The density and volume per atom in this table belong to 8 crystals of space group R-3 and result from calculations with PBE in VASP 6.6.1. Unlike the other columns, the mean atomic mass comes from the chemical formula, not from a calculation.

```
crystal  density (g/cm³)  volume per atom (Å³)  mean atomic mass (u)
Be7S                1.75                 11.28                  11.9
Be6S                1.97                 10.40                  12.3
Si6N                3.36                 12.87                  26.1
Mn                  7.95                 11.47                  54.9
In6O                6.86                 24.39                 100.7
ZrHfSe3             7.13                 23.59                 101.3
GeSnTe3             5.77                 33.04                 114.8
Te                  5.73                 36.99                 127.6
```

Sort the table by volume per atom, and the mean atomic mass mostly increases along with it. Be7S and Be6S go against the tendency. The volume per atom of Be7S is larger (11.28 Å³, compared with 10.40 Å³), and still its mean atomic mass is lower: 11.9 u compared with 12.3 u. The volume per atom ranges from 10.40 Å³ for Be6S up to 36.99 Å³ for Te.